Minimum direct gaps of crystals with the cubic perovskite structure that contain oxygen

We report the minimum direct gaps of 9 crystals with the cubic perovskite structure that contain oxygen. The values were obtained from HSE06 calculations in VASP. The crystal structures had been relaxed beforehand with a different method, PBE. Unlike the other columns, the mean atomic mass was not calculated but taken from the formula.

| crystal | minimum direct gap (eV) | mean atomic mass (u) |
|---|---|---|
| PbTiO3 | 2.76 | 60.6 |
| RbTaO3 | 3.79 | 62.9 |
| CaSnO3 | 4.00 | 41.4 |
| KTaO3 | 4.08 | 53.6 |
| BaZrO3 | 4.96 | 55.3 |
| LaGaO3 | 4.97 | 51.3 |
| YAlO3 | 5.05 | 32.8 |
| SrZrO3 | 5.25 | 45.4 |
| CaZrO3 | 5.33 | 35.9 |

- CaZrO3 shows the largest minimum direct gap, 5.33 eV. At the other end, PbTiO3 has the smallest minimum direct gap, 2.76 eV.
- On the whole, the mean atomic mass and the minimum direct gap move in opposite directions, with a higher mean atomic mass mostly matching a smaller minimum direct gap.
- A departure from this pattern appears for BaZrO3 and CaSnO3. The mean atomic mass is higher for BaZrO3 (55.3 u) than for CaSnO3 (41.4 u), yet the minimum direct gap is larger for BaZrO3 (4.96 eV) than for CaSnO3 (4.00 eV).
- The series CaZrO3 5.33 eV, SrZrO3 5.25 eV, BaZrO3 4.96 eV replaces one element by the next one down its group. The minimum direct gap falls with each replacement.